**Crystals of two elements: calculated degree of spin polarisation near the Fermi level, mean nearest-neighbour distance and minimum optical phonon frequency**

Below we give the degree of spin polarisation near the Fermi level, mean nearest-neighbour distance and minimum optical phonon frequency for 9 crystals of two elements, as calculated with HSE06 in the unnamed code.

| crystal | structure | degree of spin polarisation (%) | mean nearest-neighbour distance (Å) | min. optical phonon at Γ (cm⁻¹) |
|---|---|---|---|---|
| VAu3 | Cu3Au type | 7.3 | 2.91 | 74 |
| FeSn | P6/mmm | 7.5 | 2.73 | 67 |
| Fe3As | Cu3Au type | 9.6 | 2.64 | 185 |
| FeSb | P6/mmm | 16.9 | 2.75 | 41 |
| Fe3As | P6_3/mmc | 27.9 | 2.55 | 97 |
| InFe | P6/mmm | 33.5 | 2.73 | 29 |
| CoNi3 | Cu3Au type | 75.6 | 2.50 | 198 |
| Fe3Pt | Cu3Au type | 78.1 | 2.67 | 135 |
| MoO2 | P4_2/mnm | 100.0 | 1.98 | 172 |

The degree of spin polarisation near the Fermi level and the mean nearest-neighbour distance run in opposite directions: where the degree of spin polarisation near the Fermi level is higher, the mean nearest-neighbour distance is usually smaller. One exception is InFe: its degree of spin polarisation near the Fermi level is higher than that of Fe3As (Cu3Au type) (33.5 % against 9.6 %), yet its mean nearest-neighbour distance is larger (2.73 Å against 2.64 Å). Averaged over the 6 crystals that contain iron, the degree of spin polarisation near the Fermi level is 28.9 %. The other crystals give a mean of 61.0 %.